### Computed maximum gap near the Fermi level and maximum atomic spin moment of selected point defects in crystals that contain zinc

SIESTA calculations at the PBE+U level gave the maximum gap near the Fermi level and maximum atomic spin moment of 6 point defects in crystals that contain zinc shown in the table. The crystal structures had been relaxed with PBE before these calculations.

| crystal | crystal structure | defect | max. gap near the Fermi level (eV) | max. spin moment of an atom (μB) |
|---|---|---|---|---|
| MnZnF4 | Cmmm | F vacancy (next to 2 Mn and 1 Zn), cell of 23 atoms | 1.7 | 4.727 |
| Mn3Zn2O8 | P6_3mc | Ag-doped, cell of 26 atoms | 0.6 | 3.149 |
| ZnBeO2 | I-42d | Cu-doped, cell of 32 atoms | 1.4 | 0.552 |
| V2Zn3O8 | Cmce | Ga-doped, cell of 26 atoms | 2.5 | 0.445 |
| V2ZnO6 | C2 | Hf-doped, cell of 36 atoms | 2.6 | 0.395 |
| TiZnO3 | Pna2_1 | Al-doped, cell of 40 atoms | 3.2 | 0.156 |

Crystals with a larger maximum atomic spin moment mostly have a smaller maximum gap near the Fermi level. One exception is the F vacancy in MnZnF4. Its maximum atomic spin moment is larger than that of Ag-doped Mn3Zn2O8 (4.727 μB against 3.149 μB), but its maximum gap near the Fermi level, 1.7 eV, is larger than that of Ag-doped Mn3Zn2O8, 0.6 eV.